## Calculated maximum gap near the Fermi level and defect formation energy for phosphorus vacancies

All 15 phosphorus vacancies in the table were calculated in the unnamed code with PBE, and the maximum gap near the Fermi level and defect formation energy given are the resulting values.

| crystal | crystal structure | defect | max. gap near the Fermi level (eV) | defect formation energy (eV) |
|---|---|---|---|---|
| MoPBr | – | P vacancy, sheet, cell of 35 atoms | 0.2 | 1.89 |
| GaInP2 | Pmn2_1 | P vacancy (next to 1 Ga and 3 In), −2.25% biaxial strain in the (001) plane, cell of 31 atoms | 0.4 | 2.11 |
| In6AsP5 | C222 | P vacancy (site 3 of 3), cell of 23 atoms | 0.3 | 2.37 |
| In4AsP3 | P-43m | P vacancy, cell of 31 atoms | 0.2 | 2.45 |
| Al3InSb2P2 | Cm | P vacancy (next to 2 Al and 2 In), cell of 31 atoms | 0.2 | 2.60 |
| AlGa4In3P8 | Pm | P vacancy (site 8 of 8), cell of 31 atoms | 0.3 | 2.66 |
| InP | zinc blende | P vacancy, cell of 31 atoms | 0.8 | 2.66 |
| Al3GaIn2P6 | Cm | P vacancy (site 4 of 4), cell of 35 atoms | 0.9 | 2.79 |
| Al2GaIn2P5 | Pm | P vacancy (site 8 of 10), cell of 39 atoms | 0.4 | 2.82 |
| Ga4P3N | P-4m2 | P vacancy (site 1 of 2), cell of 31 atoms | 0.3 | 2.82 |
| AlP | zinc blende | P vacancy, cell of 53 atoms | 1.1 | 3.01 |
| Ga2AsP | Cm | P vacancy (site 1 of 2), cell of 31 atoms | 0.5 | 3.22 |
| Ca2Be4As3P | Cm | P vacancy, cell of 49 atoms | 1.0 | 3.84 |
| GaAlP2 | P-4m2 | P vacancy, cell of 31 atoms | 1.0 | 3.86 |
| Al3As2P | Imm2 | P vacancy, cell of 29 atoms | 0.8 | 4.27 |

On the whole, crystals with a higher defect formation energy also have a larger maximum gap near the Fermi level, though the trend is not strict. Comparing the P vacancy in Al3As2P and the P vacancy in AlP shows an exception. The defect formation energy is higher for the P vacancy in Al3As2P (4.27 eV) than for the P vacancy in AlP (3.01 eV). The maximum gap near the Fermi level, however, is smaller for the P vacancy in Al3As2P (0.8 eV) than for the P vacancy in AlP (1.1 eV). Of the crystals in the table, 8 contain indium. Their mean defect formation energy is 2.56 eV, while that of the others is 3.27 eV. The P vacancy in Al3As2P has the highest defect formation energy in the table, at 4.27 eV, while the P vacancy in MoPBr has the lowest defect formation energy, at 1.89 eV.